### Band gap and maximum atomic spin moment of crystals of four elements

We calculated the band gap and maximum atomic spin moment of 12 crystals of four elements with PBE+U, using GPAW, and collected the results in the table below. The structures come from an earlier relaxation with PBE.

```
crystal    structure  band gap (eV)  max. spin moment of an atom (μB)
Y2MnFeO6       Fm-3m            0.0                              3.96
HfMn2SnO6         R3            2.2                              4.50
MnFeS2O8        C2/m            3.5                              4.57
AlGaFeF9        P3m1            3.8                              4.37
Sc2MnFeO6      Fm-3m            0.0                              3.94
LaFeBiO       P4/nmm            0.0                              3.33
ScFe2BiO6         R3            1.7                              4.19
LaCoSO2         Pmm2            0.0                              2.03
Ti2TaNbO8       C2/m            0.0                              0.23
MnFe4CoO8      F-43m            0.5                              4.52
LiTiFeO4        Imm2            1.7                              4.07
LiHfFeO4       I-4m2            2.8                              4.10
```

The range of maximum atomic spin moment runs from 0.23 μB for Ti2TaNbO8 up to 4.57 μB for MnFeS2O8. The maximum atomic spin moment mostly goes up with the band gap. Compare LiHfFeO4 and MnFe4CoO8. The band gap is 2.8 eV for LiHfFeO4 and 0.5 eV for MnFe4CoO8, so LiHfFeO4 has the larger band gap. Still, its maximum atomic spin moment of 4.10 μB is smaller than the 4.52 μB of MnFe4CoO8. The 9 crystals that contain iron have a mean maximum atomic spin moment of 4.12 μB, the rest one of 2.25 μB.